Calculation of defect formation energy and maximum gap near the Fermi level for point defects in crystals that contain aluminium

The table lists the defect formation energy and maximum gap near the Fermi level of 19 point defects in crystals that contain aluminium, as calculated with PBE in GPAW.

```json
[
  {"crystal": "Al5GaInAs7", "crystal structure": "Cm", "defect": "As interstitial, cell of 29 atoms", "defect formation energy (eV)": 3.00, "max. gap near the Fermi level (eV)": 0.258},
  {"crystal": "AlGa5As6", "crystal structure": "Cm", "defect": "F interstitial, cell of 37 atoms", "defect formation energy (eV)": -2.09, "max. gap near the Fermi level (eV)": 0.382},
  {"crystal": "Al3Ga2Sb2As3", "crystal structure": "Cm", "defect": "Al-on-Ga antisite (next to 4 As), cell of 30 atoms", "defect formation energy (eV)": -0.27, "max. gap near the Fermi level (eV)": 0.418},
  {"crystal": "GaAlAs2", "crystal structure": "C222", "defect": "As vacancy (site 2 of 2), cell of 23 atoms", "defect formation energy (eV)": 3.42, "max. gap near the Fermi level (eV)": 0.418},
  {"crystal": "Al2AsP", "crystal structure": "P3m1", "defect": "As-on-Al antisite (next to 1 As and 3 P), cell of 32 atoms", "defect formation energy (eV)": 2.33, "max. gap near the Fermi level (eV)": 0.439},
  {"crystal": "Ba3AlAs3", "crystal structure": "Cmce", "defect": "As-on-Al antisite, cell of 28 atoms", "defect formation energy (eV)": 1.65, "max. gap near the Fermi level (eV)": 0.442},
  {"crystal": "AlCuGe2P4", "crystal structure": "I-4", "defect": "Cu-on-Ge antisite (site 1 of 2), cell of 32 atoms", "defect formation energy (eV)": 1.27, "max. gap near the Fermi level (eV)": 0.481},
  {"crystal": "AlInAsP", "crystal structure": "R3m", "defect": "As-on-In antisite, cell of 28 atoms", "defect formation energy (eV)": 1.32, "max. gap near the Fermi level (eV)": 0.591},
  {"crystal": "AlGa2As3", "crystal structure": "Imm2", "defect": "Al-on-Ga antisite, cell of 30 atoms", "defect formation energy (eV)": -0.27, "max. gap near the Fermi level (eV)": 0.761},
  {"crystal": "InAlN2", "crystal structure": "Pmn2_1", "defect": "In interstitial, cell of 33 atoms", "defect formation energy (eV)": 7.57, "max. gap near the Fermi level (eV)": 0.823},
  {"crystal": "Al6Sb2AsP3", "crystal structure": "C2", "defect": "As-on-Sb antisite, cell of 36 atoms", "defect formation energy (eV)": -0.82, "max. gap near the Fermi level (eV)": 0.921},
  {"crystal": "AlAs", "crystal structure": "I-4m2", "defect": "Cu interstitial, +1.5% biaxial strain in the (001) plane, cell of 33 atoms", "defect formation energy (eV)": 1.96, "max. gap near the Fermi level (eV)": 1.171},
  {"crystal": "Al2GaAs2P", "crystal structure": "P3m1", "defect": "Al-on-Ga antisite, cell of 24 atoms", "defect formation energy (eV)": -0.29, "max. gap near the Fermi level (eV)": 1.343},
  {"crystal": "ZnAlInS4", "crystal structure": "R3m", "defect": "Al-on-Zn antisite, cell of 28 atoms", "defect formation energy (eV)": -0.12, "max. gap near the Fermi level (eV)": 1.427},
  {"crystal": "Zn2Al3InO8", "crystal structure": "Cm", "defect": "O vacancy (site 8 of 8), cell of 27 atoms", "defect formation energy (eV)": 3.94, "max. gap near the Fermi level (eV)": 1.846},
  {"crystal": "CdAl2O4", "crystal structure": "spinel", "defect": "Al vacancy, cell of 27 atoms", "defect formation energy (eV)": 10.71, "max. gap near the Fermi level (eV)": 2.212},
  {"crystal": "AlInO3", "crystal structure": "R3c", "defect": "Al-on-In antisite, cell of 40 atoms", "defect formation energy (eV)": -3.03, "max. gap near the Fermi level (eV)": 2.462},
  {"crystal": "AlN", "crystal structure": "wurtzite", "defect": "Al vacancy, cell of 35 atoms", "defect formation energy (eV)": 9.10, "max. gap near the Fermi level (eV)": 3.124},
  {"crystal": "ZnAl2O4", "crystal structure": "spinel", "defect": "Al-on-Zn antisite, cell of 28 atoms", "defect formation energy (eV)": -0.24, "max. gap near the Fermi level (eV)": 3.791}
]
```

No clear relation between the maximum gap near the Fermi level and the defect formation energy is seen in this table. The smallest maximum gap near the Fermi level was calculated for the As interstitial in Al5GaInAs7 and the largest for the Al-on-Zn antisite in ZnAl2O4, with values of 0.258 eV and 3.791 eV respectively. Among the crystals, 4 contain oxygen. Their mean maximum gap near the Fermi level is 2.578 eV, against 0.867 eV for the remainder.

The defects are taken as neutral, and their energies refer to atoms exchanged with the pure elements.